In what follows, 11 crystals that contain sulfur are compared by their shear modulus, elastic constant C44, longitudinal speed of sound and maximum zone-centre phonon frequency without LO shift, all calculated with PET-OMAD-S in UPET 0.3.1.

| crystal | shear modulus (GPa) | C44 (GPa) | longitudinal speed of sound (km/s) | max. phonon at Γ, no LO shift (cm⁻¹) |
|---|---|---|---|---|
| Mg4Te2SeS (R3m) | 13 | 11.2 | 4.182 | 348.15 |
| Pb5SeS4 (I4/mmm) | 24 | 11.6 | 3.293 | 200.93 |
| NaInS2 (I-42d) | 8 | 14.4 | 3.426 | 327.00 |
| Ba3Zr2Te3S4 (I4mm) | 17 | 15.9 | 3.478 | 418.29 |
| WS3 (P6/mmm) | 38 | 16.7 | 5.434 | 458.90 |
| In2TeS (R-3m) | 18 | 20.9 | 3.446 | 144.29 |
| Zn6Cd2SeS7 (P3m1) | 27 | 22.2 | 4.789 | 338.11 |
| Cd2Pb3Te2S3 (R3m) | 20 | 27.6 | 3.286 | 226.04 |
| Mg2ZrTiS6 (R3) | 31 | 31.6 | 6.004 | 351.39 |
| NiS (R3m) | 63 | 58.5 | 6.299 | 385.14 |
| ScNbCS (R3m) | 96 | 111.5 | 7.247 | 556.03 |

- Broadly, the shear modulus and the elastic constant C44 move in the same direction: the higher the one, the higher the other, with some exceptions.
- For WS3, the shear modulus of 38 GPa exceeds the 20 GPa of Cd2Pb3Te2S3, yet its elastic constant C44 is lower, 16.7 GPa against 27.6 GPa, contrary to the trend.
- Of the crystals listed, ScNbCS has the highest elastic constant C44, 111.5 GPa, and Mg4Te2SeS the lowest, 11.2 GPa.